For 15 crystals of space group R-3m, mean nearest-neighbour distance and effective hole mass were calculated with PBE using SIESTA. The results are given below. The column for mean atomic mass is computed from the formula alone.

| crystal | mean nearest-neighbour distance (Å) | hole mass (mₑ) | mean atomic mass (u) |
|---|---|---|---|
| Zn2Al3GaO8 | 1.9527 | 0.793 | 29.24 |
| ZrGe5N8 | 1.9793 | 0.184 | 40.46 |
| ZnGeN2 | 2.1141 | 0.623 | 41.51 |
| ScAlN2 | 2.1325 | 0.445 | 24.99 |
| MgZnO2 | 2.1409 | 1.101 | 30.42 |
| ScGaN2 | 2.1950 | 0.617 | 35.67 |
| Zr3Hf2O10 | 2.2079 | 0.732 | 52.71 |
| SrZn3O4 | 2.2396 | 1.176 | 43.47 |
| ScInN2 | 2.2923 | 0.427 | 46.95 |
| YSc2InN4 | 2.3109 | 0.427 | 43.71 |
| Mn2SO | 2.3369 | 0.409 | 39.48 |
| Rb2Sn2O3 | 2.4035 | 0.256 | 65.19 |
| MnCdS2 | 2.6360 | 0.577 | 57.87 |
| TlBiS2 | 2.9745 | 0.223 | 119.37 |
| Na3CuI4 | 3.1068 | 1.505 | 80.01 |

Effective hole mass and mean atomic mass show no consistent connection in these data. The largest effective hole mass in the table belongs to Na3CuI4 (1.505 mₑ), the smallest to ZrGe5N8 (0.184 mₑ).